Distance to the site's neighbours, change in volume per atom and maximum gap near the Fermi level of point defects in crystals that contain silicon

Here we consider 12 point defects in crystals that contain silicon and report their distance to the site's neighbours, change in volume per atom and maximum gap near the Fermi level, which were calculated at the PBE level with VASP 6.6.1.

<table>
<tr><th>crystal</th><th>crystal structure</th><th>defect</th><th>mean distance to neighbours (Å)</th><th>change in volume (%)</th><th>max. gap near the Fermi level (eV)</th></tr>
<tr><td>Si13Ge</td><td>R3m</td><td>2.56% Sb</td><td>2.597</td><td>1.165</td><td>0.5</td></tr>
<tr><td>Si3Ge2</td><td>R3m</td><td>5.56% B</td><td>2.097</td><td>-3.058</td><td>0.5</td></tr>
<tr><td>TiPtSi</td><td>I-4m2</td><td>25% Ta, −0.8% biaxial strain in the (001) plane</td><td>2.568</td><td>1.129</td><td>0.9</td></tr>
<tr><td>SiC</td><td>P6_3mc</td><td>4.17% B</td><td>1.957</td><td>0.920</td><td>1.4</td></tr>
<tr><td>SiGe3O8</td><td>C2/m</td><td>16.7% Ga</td><td>1.973</td><td>1.174</td><td>2.0</td></tr>
<tr><td>MgSiN2</td><td>Pna2_1</td><td>Au-doped, cell of 32 atoms</td><td>2.283</td><td>1.552</td><td>2.6</td></tr>
<tr><td>ZrHfSiGeO8</td><td>I-4</td><td>Nb-doped, cell of 48 atoms</td><td>2.188</td><td>-0.652</td><td>2.6</td></tr>
<tr><td>ZnSiO3</td><td>R32</td><td>B-doped, cell of 40 atoms</td><td>2.108</td><td>1.559</td><td>2.8</td></tr>
<tr><td>HfSiO4</td><td>I4_1/amd</td><td>Bi-doped, cell of 36 atoms</td><td>2.312</td><td>2.560</td><td>3.5</td></tr>
<tr><td>SiGeO4</td><td>C2</td><td>Cl-doped, cell of 36 atoms</td><td>2.246</td><td>4.241</td><td>3.8</td></tr>
<tr><td>SiO2</td><td>C2/c</td><td>N-doped, cell of 24 atoms</td><td>1.698</td><td>2.288</td><td>3.9</td></tr>
<tr><td>Si3GeO8</td><td>C2</td><td>Ga-doped, cell of 24 atoms</td><td>1.832</td><td>2.689</td><td>4.3</td></tr>
</table>

The largest change in volume per atom in the table belongs to Cl-doped SiGeO4 (4.241 %), and the smallest to Si3Ge2 with 5.56% B (-3.058 %). Crystals with a larger change in volume per atom tend to have a larger maximum gap near the Fermi level as well. Among the departures from this tendency is Si13Ge with 2.56% Sb. Its change in volume per atom of 1.165 % exceeds the -0.652 % of Nb-doped ZrHfSiGeO8, whereas its maximum gap near the Fermi level (0.5 eV) is smaller than the 2.6 eV found for Nb-doped ZrHfSiGeO8. The mean change in volume per atom is 1.980 % among the 7 crystals that contain oxygen and 0.342 % among the remaining ones.